Below are the longitudinal speed of sound, shear modulus, elastic constant C33 and elastic constant C12 of 9 crystals of space group P4mm. Each value was computed with PET-MAD-S 1.6 in UPET.

| crystal | longitudinal speed of sound (km/s) | shear modulus (GPa) | C33 (GPa) | C12 (GPa) |
|---|---|---|---|---|
| Ca4InBi | 3.59 | 16.77 | 67.0 | 21 |
| Zr2Ge2PI | 3.92 | 37.55 | 29.2 | 52 |
| TiTaGe2 | 4.65 | 55.63 | 337.1 | 69 |
| PtRhIr2 | 4.79 | 145.05 | 415.4 | 133 |
| TiWGe2 | 5.16 | 88.76 | 353.6 | 82 |
| Ba2VSbN4 | 5.19 | 48.08 | 157.7 | 96 |
| Zr2Ge2PBr | 5.40 | 63.57 | 173.7 | 69 |
| Zr2Ge2PCl | 5.81 | 66.79 | 205.2 | 77 |
| MoTeO6 | 8.27 | 112.88 | 374.1 | 204 |

MoTeO6 has the highest elastic constant C12 in the table (204 GPa). The lowest elastic constant C12 is found for Ca4InBi (21 GPa). With some exceptions, the crystals with higher elastic constants C12 are also those with higher shear moduli. Compare Ba2VSbN4 (elastic constant C12 96 GPa, shear modulus 48.08 GPa) with Zr2Ge2PBr (elastic constant C12 69 GPa, shear modulus 63.57 GPa). The elastic constant C12 is higher for Ba2VSbN4, but the shear modulus is lower, contrary to the tendency. The elastic constant C12 decreases at each step of the series Zr2Ge2PCl 77 GPa, Zr2Ge2PBr 69 GPa, Zr2Ge2PI 52 GPa, in which only one element changes, moving down a group of the periodic table.